# Table of Young's modulus and volume per atom for crystals of three elements

Using UPET with PET-OMAD-S, we calculated the Young's modulus and volume per atom for 10 crystals of three elements. The table shows what came out.

| crystal | Young's modulus (GPa) | volume per atom (Å³) |
|---|---|---|
| LiCdP (half-Heusler) | 90.67 | 18.345 |
| LaYSn6 (Fm-3m) | 39.38 | 25.888 |
| Lu3PbC (Pm-3m) | 146.68 | 21.252 |
| Hf3MoN4 (P-6m2) | 336.62 | 10.923 |
| YTi3N4 (Pm-3m) | 406.31 | 10.557 |
| ScTiN2 (P4/mmm) | 421.26 | 10.118 |
| AlNiCu (Imm2) | 148.83 | 11.714 |
| AlGaO3 (C2/m) | 217.95 | 10.089 |
| Ca4SiBr4 (P-43m) | 14.29 | 34.425 |
| Ba3SrCl8 (Pm-3m) | 27.84 | 30.657 |

- ScTiN2 has the highest Young's modulus here, 421.26 GPa, while Ca4SiBr4 has the lowest Young's modulus, 14.29 GPa.
- Crystals with a larger volume per atom mostly have a lower Young's modulus.
- The tendency does not hold everywhere. Compare YTi3N4 and AlGaO3: the volume per atom is 10.557 Å³ for YTi3N4 and 10.089 Å³ for AlGaO3, while the Young's modulus is 406.31 GPa for YTi3N4 and 217.95 GPa for AlGaO3, so the Young's modulus of YTi3N4 is higher.
- The volume per atom is almost identical for ScTiN2 and AlGaO3, 10.118 Å³ against 10.089 Å³, yet their Young's moduli differ clearly, 421.26 GPa against 217.95 GPa.